### Maximum zone-centre phonon frequency without LO shift, density and refractive index for crystals that contain strontium

The table below lists 16 crystals that contain strontium with their maximum zone-centre phonon frequency without LO shift, density and refractive index. All values were calculated with PBEsol in the unnamed code.

```
crystal                    max. phonon at Γ, no LO shift (cm⁻¹)  density (g/cm³)  long-wavelength refractive index
SrHf2PbO6 (Imm2)                                            797            9.103                             2.328
BaSrHf2O6 (Imm2)                                            804            8.072                             2.151
Sr2ZnWO6 (I4/m)                                             829            7.005                             2.201
Sr2TaAlO6 (Fm-3m)                                           858            6.787                             2.094
SrSnO3 (R-3c)                                               733            6.380                             2.113
Ba2SrO3 (Cmcm)                                              443            6.057                             2.120
SrCd2F6 (P-3m1)                                             364            5.645                             1.639
SrSiO3 (cubic perovskite)                                   623            5.582                             1.995
SrZrO3 (R3c)                                                790            5.482                             2.157
SrTiO3 (cubic perovskite)                                   534            5.172                             2.511
SrO (P6_3/mmc)                                              317            4.335                             1.850
CsSrI3 (cubic perovskite)                                   146            3.937                             1.810
SrMg2F6 (P-3m1)                                             481            3.846                             1.502
SrCl2 (fluorite)                                            180            3.193                             1.737
SrCl2 (Pnnm)                                                230            2.698                             1.628
SrMgC4 (Cmmm)                                              1932            2.661                             1.936
```

Among these crystals, SrTiO3 has the highest refractive index (2.511) and SrMg2F6 the lowest (1.502). Crystals with a higher refractive index tend to have a higher density as well, though not in every case. Compare SrTiO3 with Sr2TaAlO6: SrTiO3 has a higher refractive index (2.511 versus 2.094), and still its density of 5.172 g/cm³ is lower than the 6.787 g/cm³ of Sr2TaAlO6. Averaged over the 10 crystals that contain oxygen, the refractive index is 2.152, compared with 1.709 for the rest.